Calculated band gap and effective hole mass of crystals that contain tin

The values in the table below are the band gap and effective hole mass of 8 crystals that contain tin, calculated with PBEsol using CP2K. The crystal structures themselves had been relaxed beforehand with r2SCAN. The mean atomic mass in the table is not a result of the calculations but follows directly from the formula.

```
crystal,structure,mean atomic mass (u),band gap (eV),hole mass (mₑ)
TiSnPb2O6,P4/mmm,67.7,1.64,0.4
Si7SnC8,Cm,25.7,1.57,0.7
HfZn4SnO8,P2/m,49.1,1.66,0.8
TiSnO3,P2_1/m,42.9,2.02,1.3
KLaZrSnO6,P-42_1m,48.4,2.71,1.3
Li2SnTeO6,R3,35.6,2.01,2.3
Si4GeSnO12,C2,27.5,3.93,3.0
Na2WSnO6,R-3,44.5,2.85,3.4
```

Of all the crystals in the table, Na2WSnO6 has the largest effective hole mass, at 3.4 mₑ, while TiSnPb2O6 has the smallest, at 0.4 mₑ. The effective hole mass and the band gap broadly go together here, so that a larger effective hole mass usually comes with a larger band gap. An example that does not follow the pattern is Li2SnTeO6, whose effective hole mass of 2.3 mₑ exceeds the 1.3 mₑ of KLaZrSnO6, while the band gap of Li2SnTeO6 (2.01 eV) is smaller than that of KLaZrSnO6 (2.71 eV).

Calculations with PBEsol usually underestimate band gaps compared with measurements.